**Results for crystals of space group Immm: static permittivity, electronic permittivity and volume per atom**

The following table holds results for 9 crystals of space group Immm, namely their static permittivity, electronic permittivity and volume per atom. These were computed with r2SCAN in the unnamed plane-wave code.

\begin{tabular}{lrrr}
\hline
crystal & static relative permittivity & electronic relative permittivity & volume per atom (Å³) \\
\hline
Zr3SnO8 & 28.1 & 4.505 & 12.697 \\
Ba3SrO8 & 15.8 & 3.302 & 15.971 \\
Ge3SnO8 & 14.6 & 4.094 & 10.008 \\
Hf3SiO8 & 33.8 & 4.274 & 11.300 \\
LiC & 6.1 & 3.138 & 11.660 \\
GeSn3O8 & 12.5 & 4.148 & 11.385 \\
Mg3ZnF8 & 5.7 & 2.057 & 11.023 \\
Na2PtO2 & 8.1 & 4.152 & 13.524 \\
Sc3In2N5 & 42.9 & 8.610 & 11.884 \\
\hline
\end{tabular}

In this table, a higher static permittivity mostly goes along with a higher electronic permittivity. This does not hold for Ba3SrO8 and Na2PtO2. Although Ba3SrO8 has the higher static permittivity of the two (15.8 against 8.1), its electronic permittivity is lower, at 3.302 against 4.152. Looking at the static permittivity column, Sc3In2N5 comes out on top with 42.9 and Mg3ZnF8 at the bottom with 5.7.